# A table of minimum direct gap and electron affinity for films that contain gallium

Each row of the table below is one of 14 films that contain gallium. The columns give the minimum direct gap and electron affinity, which we calculated with WC in GPAW. All structures had been relaxed with r2SCAN before we ran the calculations described here.

```
crystal,crystal structure,film,minimum direct gap (eV),electron affinity (eV)
GaAlN2(100),Pca2_1,13.6 Å,2.343,3.452
GaSb(10-10),wurtzite,7.5 Å,0.686,4.067
GaAs(110),zinc blende,6.0 Å,0.861,4.803
GaInAsN(11-20),P3m1,5.6 Å,0.684,4.701
GaIn2P3(010),Imm2,12.1 Å,1.103,3.922
GaIn2SbAs2(010),Imm2,6.4 Å,0.693,4.319
Ga3In2Sb5(100),Imm2,4.4 Å,1.245,3.669
Ga2In3As5(100),Imm2,6.3 Å,0.679,4.470
Ga2AsN(11-20),R3m,3.6 Å,2.236,3.165
GaCuS2(110),I-42d,7.5 Å,1.462,3.916
GaTlSe2(100),I4/mcm,15.9 Å,0.612,4.991
Ga5As2P3(100),C2,17.5 Å,1.124,3.705
AlGaSbAs(11-20),R3m,8.3 Å,1.094,4.092
Ga2InP3(110),Cmc2_1,11.6 Å,1.600,3.876
```

The minimum direct gap and the electron affinity tended to move in opposite directions. Crystals whose minimum direct gap was larger mostly had an electron affinity that was smaller. Not all crystals followed this. Compared with GaSb(10-10), GaAs(110) had a larger minimum direct gap, 0.861 eV against 0.686 eV, and still a larger electron affinity, 4.803 eV against 4.067 eV. Of all the crystals, GaAlN2(100) had the largest minimum direct gap (2.343 eV), while GaTlSe2(100) had the smallest (0.612 eV).